Defect formation energy, outward shift of the neighbours and maximum shift of a host atom for a set of arsenic vacancies in crystals that contain arsenic

Using MACE-MPA-0 in MACE 0.3.16, I worked out the defect formation energy, outward shift of the neighbours and maximum shift of a host atom for 9 arsenic vacancies in crystals that contain arsenic, and these calculated values make up the table below.

| crystal | crystal structure | defect | defect formation energy (eV) | mean outward shift of neighbours (Å) | max. shift of a host atom (Å) |
|---|---|---|---|---|---|
| CdAs2O6 | P-31m | As vacancy, cell of 26 atoms | 11.20 | 0.055 | 0.12 |
| TaNbAs2 | Imm2 | As vacancy (next to 2 Nb and 4 Ta), −2.4% biaxial strain in the (001) plane, cell of 35 atoms | 3.19 | −0.074 | 0.12 |
| BaHfAs2 | R-3m | As vacancy, cell of 27 atoms | 2.31 | 0.293 | 0.30 |
| B2AsP | P-4m2 | As vacancy, cell of 31 atoms | 3.16 | 0.318 | 0.32 |
| B3AsP2 | P3m1 | As vacancy, cell of 23 atoms | 3.29 | 0.305 | 0.35 |
| AlInAs2 | R3m | As vacancy (next to 1 Al and 3 In), cell of 27 atoms | 1.81 | −0.470 | 0.58 |
| GaInAs2 | R3m | As vacancy (next to 1 Ga and 3 In), cell of 27 atoms | 1.58 | −0.483 | 0.59 |
| GaIn4SbAs4 | R3m | As vacancy (site 3 of 4), cell of 29 atoms | 1.93 | −0.479 | 0.67 |
| YSc3AlInAs6 | Pmm2 | As vacancy (site 3 of 6), cell of 23 atoms | 1.57 | −0.213 | 0.90 |

The outward shift of the neighbours is largest for the As vacancy in B2AsP, at 0.318 Å, and smallest for the As vacancy in GaInAs2, at −0.483 Å. Broadly speaking, the outward shift of the neighbours and the defect formation energy rise together, though there are some exceptions. One exception concerns the As vacancy in B2AsP and the As vacancy in CdAs2O6. The outward shift of the neighbours is larger for the As vacancy in B2AsP (0.318 Å) than for the As vacancy in CdAs2O6 (0.055 Å), while the defect formation energy of the As vacancy in B2AsP, at 3.16 eV, is lower than that of the As vacancy in CdAs2O6, at 11.20 eV. The mean outward shift of the neighbours is −0.411 Å for the 4 crystals that contain indium and 0.179 Å for all the others.

In these results the defects are neutral, and the energies correspond to atoms being exchanged with the pure elements.